# Exercise: comparing density of states near the Fermi level, distance to the site's neighbours and change in volume per atom across point defects in crystals that contain titanium

For this exercise, 8 point defects in crystals that contain titanium were calculated with r2SCAN in GPAW 26.7.0, and the table gives their density of states near the Fermi level, distance to the site's neighbours and change in volume per atom.

```
crystal     crystal structure    defect  DOS within 0.4 eV of the Fermi level (states/eV per atom)  mean distance to neighbours (Å)  change in volume (%)
Ti                     P6/mmm  11.1% Sc                                                        1.0                             2.92                 3.425
TiRu                CsCl type    25% Zn                                                        0.6                             2.64                -2.425
Hf2TiIrSi4                 Pm    25% Zr                                                        0.4                             2.67                 0.422
Ti2NbVSi8                Pmm2  12.5% Ge                                                        0.4                             2.64                 1.612
Ti3Ir                   Pm-3n    25% Cd                                                        1.2                             2.89                 2.897
Ti5Si3               P6_3/mcm    10% Nb                                                        0.7                             3.00                 0.250
Ti2ReB2                P4/mbm     25% F                                                        0.3                             2.01                 3.922
Ti2CN                    Cmmm  12.5% Sn                                                        0.3                             2.19                 3.991
```

Crystals with a larger distance to the site's neighbours mostly have a higher density of states near the Fermi level as well. A case that runs against it is Ti5Si3 with 10% Nb, whose distance to the site's neighbours of 3.00 Å exceeds the 2.89 Å of Ti3Ir with 25% Cd, while its density of states near the Fermi level of 0.7 states/eV per atom is lower than the value for Ti3Ir with 25% Cd, 1.2 states/eV per atom.